## Computed density of states near the Fermi level and volume per atom for a set of crystals that contain tellurium

Using rev-vdW-DF2 as implemented in VASP 6.6.1, we computed the density of states near the Fermi level and volume per atom of 8 crystals that contain tellurium, and the table shows them side by side.

```
crystal	structure	DOS within 0.2 eV of the Fermi level (states/eV per atom)	volume per atom (Å³)
InBiSb2Te6	R3m	0.072	32.8
Te3SeC	Cm	0.279	25.6
In2Ge2Te4S	R3m	0.295	28.1
Ti3Te2Se2S2	C2/m	0.368	23.2
TiTaTe4	P-3m1	0.620	26.6
MnTeS	P-6m2	0.642	19.3
TaWTe2S2	Cm	0.695	21.9
CoPtTeS	R3m	0.857	20.2
```

- At the top stands CoPtTeS, whose density of states near the Fermi level of 0.857 states/eV per atom is the highest in the table. At the other end lies InBiSb2Te6, at 0.072 states/eV per atom.
- As a rule, though not without exceptions, the density of states near the Fermi level is lower where the volume per atom is larger.
- In2Ge2Te4S and Te3SeC do not fit the pattern. The volume per atom of In2Ge2Te4S, 28.1 Å³, is larger than that of Te3SeC, 25.6 Å³, but its density of states near the Fermi level is higher: 0.295 states/eV per atom versus 0.279 states/eV per atom.
- Those that contain sulfur, 5 in all, reach a mean density of states near the Fermi level of 0.571 states/eV per atom, while the remaining crystals average 0.324 states/eV per atom.